Table of ionisation energy, electron affinity and mean nearest-neighbour distance: films that contain nitrogen

Using VASP, the ionisation energy, electron affinity and mean nearest-neighbour distance of 20 films that contain nitrogen were calculated with PBEsol. The results are set out in the table below.

| crystal | crystal structure | film | ionisation energy (eV) | electron affinity (eV) | mean nearest-neighbour distance (Å) |
|---|---|---|---|---|---|
| ScGaInN3(11-20) | P3m1 | 9.5 Å | 4.5 | 4.401 | 2.0594 |
| Cu2NCl(100) | C2 | 4.7 Å | 6.4 | 6.304 | 1.9550 |
| Y2ScAlN4(11-20) | R3m | 4.9 Å | 3.3 | 2.969 | 2.1013 |
| Sc2GaInN4(110) | P4/mmm | 11.2 Å | 4.1 | 3.994 | 2.1497 |
| Ge2SnN4(010) | P2_1/m | 4.8 Å | 5.9 | 5.809 | 1.8320 |
| Ti2SnBrN3(110) | P4/mmm | 4.3 Å | 5.3 | 4.904 | 2.0926 |
| BN(110) | zinc blende | 7.7 Å | 6.6 | 4.268 | 1.5103 |
| B2AsN(010) | C2/m | 5.3 Å | 5.2 | 5.080 | 1.5703 |
| Ga2PN(110) | – | 8 Å, N at the surface | 5.1 | 4.920 | 2.0513 |
| GaAlN2(110) | P4/mmm | 4.1 Å | 4.5 | 3.363 | 2.0326 |
| GaN(110) | zinc blende | 4.8 Å | 5.6 | 4.330 | 1.8720 |
| ScGaN2(10-10) | R-3m | 5.4 Å | 3.6 | 2.667 | 1.9260 |
| Si4AsN3O2(110) | – | 9 Å, As at the surface | 5.5 | 4.642 | 1.7288 |
| NbNO(100) | I4_1md | 5.9 Å | 6.3 | 5.050 | 1.9292 |
| YSc2N3(010) | Immm | 9.3 Å | 3.3 | 3.315 | 2.2176 |
| YGa2InN4(010) | – | 12 Å, Y at the surface | 3.1 | 2.335 | 2.0015 |
| GaIn2N3(110) | – | 11 Å, Ga at the surface | 5.6 | 5.174 | 2.0348 |
| ScInN2(110) | – | 9 Å, Sc at the surface | 3.9 | 3.770 | 2.2145 |
| Zr2N2O(001) | Pnma | 4.2 Å | 4.3 | 3.337 | 1.9666 |
| Si2N2O(110) | – | 9 Å, N at the surface | 6.7 | 3.127 | 1.6557 |

The mean nearest-neighbour distance ranges from 1.5103 Å for BN(110) to 2.2176 Å for YSc2N3(010). As a rule, though not always, the crystals whose mean nearest-neighbour distance is larger are those whose ionisation energy is lower. An exception is Ti2SnBrN3(110): its mean nearest-neighbour distance is larger than that of ScGaN2(10-10) (2.0926 Å against 1.9260 Å), yet its ionisation energy is higher (5.3 eV against 3.6 eV). Likewise, Cu2NCl(100) and B2AsN(010) do not follow the pattern. The mean nearest-neighbour distance of Cu2NCl(100) is larger than that of B2AsN(010) (1.9550 Å and 1.5703 Å respectively), whereas its ionisation energy is higher (6.4 eV against 5.2 eV). ScGaN2(10-10) and NbNO(100) have nearly the same mean nearest-neighbour distance (1.9260 Å and 1.9292 Å), but clearly different ionisation energy (3.6 eV and 6.3 eV).